# Mean nearest-neighbour distance, work function and surface energy across a set of films with (110) faces

Using VASP 6.6.1 with PBE, the mean nearest-neighbour distance, work function and surface energy were calculated for 14 films with (110) faces, and the results are collected in the table below.

<table>
<tr><th>crystal</th><th>crystal structure</th><th>film</th><th>mean nearest-neighbour distance (Å)</th><th>work function (eV)</th><th>surface energy (J/m²)</th></tr>
<tr><td>CdO(110)</td><td>rock salt</td><td>10.1 Å</td><td>2.3113</td><td>4.9</td><td>1.144</td></tr>
<tr><td>MgNi2Sn(110)</td><td>Heusler</td><td>6.6 Å</td><td>2.5931</td><td>4.3</td><td>1.046</td></tr>
<tr><td>In(110)</td><td>I4/mmm</td><td>12.2 Å</td><td>3.3498</td><td>3.9</td><td>0.327</td></tr>
<tr><td>Sn(110)</td><td>I4/mmm</td><td>10.3 Å</td><td>3.2078</td><td>4.1</td><td>0.342</td></tr>
<tr><td>Al4In(110)</td><td>I4/mmm</td><td>6.3 Å</td><td>2.9043</td><td>4.3</td><td>0.652</td></tr>
<tr><td>KHg2(110)</td><td>Imma</td><td>4.5 Å</td><td>3.3254</td><td>2.8</td><td>0.218</td></tr>
<tr><td>AlNi(110)</td><td>P2_13</td><td>9.8 Å</td><td>2.4023</td><td>4.5</td><td>2.084</td></tr>
<tr><td>W4Mo(110)</td><td>C2/m</td><td>4.2 Å</td><td>2.5017</td><td>4.4</td><td>3.304</td></tr>
<tr><td>FeNi(110)</td><td>P4/mmm</td><td>3.6 Å</td><td>2.4316</td><td>4.6</td><td>2.276</td></tr>
<tr><td>LuAu(110)</td><td>CsCl type</td><td>5.0 Å</td><td>2.9028</td><td>3.5</td><td>1.012</td></tr>
<tr><td>LaZn(110)</td><td>CsCl type</td><td>10.6 Å</td><td>3.1639</td><td>2.9</td><td>0.766</td></tr>
<tr><td>Nb(110)</td><td>bcc</td><td>7.0 Å</td><td>2.8129</td><td>4.6</td><td>2.106</td></tr>
<tr><td>MnFeNi2(110)</td><td>P4mm</td><td>5.2 Å</td><td>2.4540</td><td>4.5</td><td>2.108</td></tr>
<tr><td>InAu(110)</td><td>P4/mmm</td><td>10.7 Å</td><td>2.9793</td><td>4.4</td><td>0.320</td></tr>
</table>

On the whole, the mean nearest-neighbour distance tends to be smaller where the surface energy is higher. W4Mo(110) and CdO(110) go against this tendency. W4Mo(110) has the higher surface energy of the two (3.304 J/m² against 1.144 J/m²), but its mean nearest-neighbour distance (2.5017 Å) is larger than that of CdO(110) (2.3113 Å).